For 11 films that contain germanium, we calculated the density of states near the Fermi level and work function with r2SCAN, using VASP. The results are collected in the table below. Before these calculations, the structures had been relaxed with PBEsol.

| crystal | crystal structure | film | DOS within 0.2 eV of the Fermi level (states/eV per atom) | work function (eV) |
|---|---|---|---|---|
| MoSiGe(110) | C2/m | 6.0 Å | 0.61 | 4.963 |
| Ni2Ge(010) | Pnma | 7.6 Å | 0.61 | 4.866 |
| Ru2SiGe(110) | P4/mmm | 8.3 Å | 0.39 | 4.823 |
| NiPdGe(100) | Pmn2_1 | 5.8 Å | 0.59 | 4.696 |
| CoNiSi2Ge2(11-20) | R3m | 3.9 Å | 0.45 | 4.646 |
| MgMn2InGe2(100) | – | 8 Å, In at the surface | 0.50 | 4.591 |
| WSiGe(001) | Cmcm | 9.2 Å | 0.56 | 4.387 |
| Ge3Sn4(001) | C2/m | 18.4 Å | 0.43 | 4.274 |
| HfTiSi3Ge(100) | C2 | 6.5 Å | 0.50 | 4.149 |
| LaPd2Ge2(100) | I4/mmm | 6.5 Å | 0.82 | 3.942 |
| TiSiGe(001) | P2/c | 4.3 Å | 0.70 | 3.867 |

At the top of the range in work function sits MoSiGe(110) with 4.963 eV, and at the bottom TiSiGe(001) with 3.867 eV. The density of states near the Fermi level does not follow the work function in any clear way in this set. If we take only the 3 crystals that contain nickel, the mean work function is 4.736 eV, compared with 4.375 eV for the remaining ones.